**Computed mean nearest-neighbour distance, shear modulus, Poisson's ratio and transverse speed of sound of crystals of space group P-3m1**

We calculated the mean nearest-neighbour distance, shear modulus, Poisson's ratio and transverse speed of sound of 10 crystals of space group P-3m1 with PBEsol in GPAW, and the table collects the results.

```
crystal   mean nearest-neighbour distance (Å)  shear modulus (GPa)  Poisson's ratio  transverse speed of sound (km/s)
TaMo2                                   2.732                107.3           0.3159                              2.88
AlCu2Pt                                 2.575                 67.7           0.3250                              2.50
Al2InF9                                 1.836                 55.4           0.2940                              4.01
NaCrS2                                  2.510                 38.6           0.2554                              3.42
BaMg2As2                                2.826                 35.0           0.2115                              2.88
CuPtSb2                                 2.670                 33.3           0.3609                              1.78
LuMg3Sc2                                3.096                 27.7           0.2685                              2.63
CaMg2Bi2                                2.987                 24.1           0.2417                              2.05
Mg3Sb2                                  2.869                 19.8           0.3114                              2.20
BaPb2P2                                 2.864                 15.3           0.2962                              1.50
```

The mean nearest-neighbour distance ranges from 1.836 Å for Al2InF9 to 3.096 Å for LuMg3Sc2. The mean nearest-neighbour distance and the shear modulus tend to move in opposite directions: a larger mean nearest-neighbour distance usually means a lower shear modulus. TaMo2 and NaCrS2 go against this tendency: TaMo2 has the larger mean nearest-neighbour distance (2.732 Å against 2.510 Å), yet its shear modulus, 107.3 GPa, is higher than that of NaCrS2, 38.6 GPa. LuMg3Sc2 and BaPb2P2 form a further exception: LuMg3Sc2 has the larger mean nearest-neighbour distance (3.096 Å against 2.864 Å), yet its shear modulus of 27.7 GPa is higher than the 15.3 GPa of BaPb2P2.